The table below lists the maximum atomic spin moment and gap between filled and empty levels of 9 point defects in crystals that contain oxygen. All values were calculated with SCAN in VASP. The crystal structures used here had been relaxed beforehand with r2SCAN.

| crystal | crystal structure | defect | max. spin moment of an atom (μB) | gap between filled and empty levels (eV) |
|---|---|---|---|---|
| WO3 | P4/ncc | 25% Rh | 1.081 | 0.000 |
| MgSiP2O8 | Amm2 | P vacancy (site 1 of 2), cell of 23 atoms | 0.793 | 0.000 |
| InBO3 | R-3c | 16.7% N | 0.616 | 1.598 |
| Ta2NbSbO10 | Cm | 5% N | 0.578 | 1.384 |
| ZnGa2O4 | spinel | Zn vacancy, cell of 27 atoms | 0.434 | 0.377 |
| ZrHf3O8 | I-42m | Cu-doped, cell of 24 atoms | 0.427 | 0.286 |
| Ta2O5 | C2/c | H interstitial, cell of 29 atoms | 0.375 | 0.114 |
| SiGe3O8 | R-3 | Sb-doped, cell of 24 atoms | 0.300 | 0.000 |
| YPO4 | I4_1/amd | Ge-doped, cell of 36 atoms | 0.101 | 0.000 |

I looked for a link between gap between filled and empty levels and maximum atomic spin moment but found none that was clear in these data.